The band gap, effective hole mass and effective electron mass shown here for 7 crystals of three elements come from LDA calculations run in VASP 6.6.1. Relaxation of the structures had been done with PBE in advance. The column for mean atomic mass is derived from the formula alone.

```
crystal  structure  band gap (eV)  hole mass (mₑ)  mean atomic mass (u)  electron mass (mₑ)
MgZnSe2     P6_3mc           1.33            0.31                    62                0.11
InCu7O4       C2/m           0.52            1.46                    52                0.22
In2SiO5       Pnma           1.96            3.81                    42                0.30
TlGeI3      P2_1/m           1.83            1.05                   132                0.33
Al3GaO6         Cm           3.44            4.28                    25                0.36
LaScO3    P6_3/mmc           3.13            1.94                    46                1.01
ZrS2O6        Pa-3           3.38            2.38                    28                1.10
```

The table shows a tendency for a larger effective hole mass to go along with a lower mean atomic mass. Against the tendency, In2SiO5 has a larger effective hole mass than ZrS2O6 (3.81 mₑ against 2.38 mₑ) and still a mean atomic mass that is higher, 42 u against 28 u. Effective hole mass ranges from 0.31 mₑ for MgZnSe2 to 4.28 mₑ for Al3GaO6.

As is usual for LDA, the band gaps here are likely smaller than measured ones.